Density of states near the Fermi level and work function of films that contain molybdenum

The data set covers 9 films that contain molybdenum. For each of them it gives the density of states near the Fermi level and work function, calculated with PBE using SIESTA. For the crystal structures, a prior relaxation with PBEsol was used.

| crystal | crystal structure | film | DOS within 0.2 eV of the Fermi level (states/eV per atom) | work function (eV) |
|---|---|---|---|---|
| MoP2(100) | C2/m | 14.7 Å | 0.33 | 4.54 |
| FePt2Mo(110) | P4/mmm | 3.8 Å | 0.85 | 4.53 |
| WMo2(001) | Fmmm | 6.7 Å | 0.95 | 4.28 |
| VMoN2(10-10) | P-3m1 | 9.6 Å | 0.50 | 4.08 |
| W3Mo2Si10(110) | – | 11 Å, Mo at the surface | 0.41 | 4.08 |
| TiMoN2(10-10) | P-3m1 | 7.4 Å | 0.58 | 3.96 |
| TiNi4Mo(110) | C2/m | 7.5 Å | 0.94 | 3.94 |
| TaWMo(100) | I4mm | 6.4 Å | 0.79 | 3.64 |
| TiMoC(11-20) | P3m1 | 4.5 Å | 0.82 | 3.08 |

The largest work function in the table belongs to MoP2(100), at 4.54 eV, and the smallest to TiMoC(11-20), at 3.08 eV. Knowing the work function of a crystal here says little about its density of states near the Fermi level. Averaged over the 3 crystals that contain titanium, the work function is 3.66 eV, against 4.19 eV for the rest. Similar work function (3.96 eV for TiMoN2(10-10), 3.94 eV for TiNi4Mo(110)) goes here with a clearly different density of states near the Fermi level (0.58 states/eV per atom and 0.94 states/eV per atom).